The lattice parameter a, density of states near the Fermi level and Fermi velocity shown for these 9 crystals with the Heusler structure come from TPSS calculations run in VASP. The mean atomic mass is not a calculated result but follows from the formula.

```
crystal  mean atomic mass (u)  a (Å)  DOS within 0.2 eV of the Fermi level (states/eV per atom)  mean Fermi velocity (×10⁵ m/s)
NiAu2Sn                142.84   6.46                                                        0.6                           5.937
ZrInCu2                 83.28   6.38                                                        0.3                           6.877
MnRh2Sn                 94.87   6.24                                                        0.4                           4.530
MnGaPt2                128.71   6.18                                                        0.5                           6.378
MnGaPd2                 84.38   6.14                                                        0.5                           6.525
NiCu2Sn                 76.12   6.00                                                        0.4                           7.582
AlGaRu2                 74.71   6.00                                                        0.8                           4.982
MnAlCu2                 52.25   5.87                                                        0.3                           7.650
MnAlNi2                 49.83   5.74                                                        0.7                           4.342
```

In most cases, a crystal with a higher Fermi velocity has a lower density of states near the Fermi level. NiAu2Sn runs against this: its Fermi velocity is higher than that of MnRh2Sn (5.937 ×10⁵ m/s against 4.530 ×10⁵ m/s), yet its density of states near the Fermi level is higher (0.6 states/eV per atom against 0.4 states/eV per atom). A mean density of states near the Fermi level of 0.3 states/eV per atom holds for the 3 crystals that contain copper, and one of 0.6 states/eV per atom for the others.